**Data set: films with (11-20) faces and their density of states near the Fermi level and work function**

We consider 14 films with (11-20) faces. For each of them, density of states near the Fermi level and work function were calculated with PBE, using GPAW. All crystal structures had been optimized with PBEsol before the calculations.

| crystal | crystal structure | film | DOS within 0.2 eV of the Fermi level (states/eV per atom) | work function (eV) |
|---|---|---|---|---|
| FeCo(11-20) | WC type | 7.3 Å | 1.0 | 3.41 |
| HfSn(11-20) | R-3m | 6.4 Å | 1.2 | 3.51 |
| Li2Pt(11-20) | P6/mmm | 6.3 Å | 0.3 | 3.75 |
| AlAg(11-20) | WC type | 8.8 Å | 0.4 | 4.11 |
| Li5Cd2Pd7(11-20) | – | 10 Å, Cd at the surface | 0.3 | 4.19 |
| In3Au2Sn(11-20) | R3m | 9.3 Å | 0.5 | 4.21 |
| CoCu(11-20) | WC type | 12.3 Å | 1.0 | 4.45 |
| CoRh(11-20) | R-3m | 6.5 Å | 1.5 | 4.47 |
| PtSb2(11-20) | P-3m1 | 9.8 Å | 0.6 | 4.50 |
| Al2GaCo2(11-20) | P3m1 | 8.0 Å | 0.9 | 4.56 |
| WSiC2(11-20) | P3m1 | 7.7 Å | 0.4 | 4.57 |
| CoCuPt(11-20) | P3m1 | 5.3 Å | 1.0 | 4.64 |
| Si3C(11-20) | R3m | 10.2 Å | 0.3 | 4.70 |
| AuPt(11-20) | WC type | 7.0 Å | 0.7 | 5.05 |

The largest work function in the table belongs to AuPt(11-20), at 5.05 eV. The smallest belongs to FeCo(11-20), at 3.41 eV. Sorting by the work function does not put the density of states near the Fermi level in any clear order. The two quantities appear unrelated here. Take CoCu(11-20) (work function 4.45 eV) and CoRh(11-20) (work function 4.47 eV). These values are close. The densities of states near the Fermi level, 1.0 states/eV per atom and 1.5 states/eV per atom, are not.